Change in volume per atom and distance to the site's neighbours of point defects in crystals that contain tantalum

The table lists 8 point defects in crystals that contain tantalum. For each, it gives the change in volume per atom and distance to the site's neighbours. All values were calculated with MACE-MPA-0 in MACE 0.3.16.

```
crystal,crystal structure,defect,change in volume (%),mean distance to neighbours (Å)
K3Ta3B2O12,P-62m,"Ni-doped, cell of 40 atoms",2.939,1.8234
LaTaO4,Cmc2_1,"Sn-doped, cell of 24 atoms",1.498,2.0708
Ta2AsP,Imm2,20% Se,1.277,2.6251
HfTa2NbC4,Cmmm,12.5% Zr,0.950,2.3176
Y2TaNbO8,P2,12.5% N,0.946,1.9510
Ta3B4,Immm,"C-doped, cell of 35 atoms",0.001,2.1556
TaNbC2,P-6m2,"V-doped, cell of 32 atoms",-0.791,2.0844
TaInO4,Cmmm,"Si-doped, +2% biaxial strain in the (100) plane, cell of 24 atoms",-2.579,1.9633
```

Among these crystals, Ta2AsP with 20% Se has the largest distance to the site's neighbours. Ni-doped K3Ta3B2O12 has the smallest one. In this set, the change in volume per atom does not follow the distance to the site's neighbours in any clear way.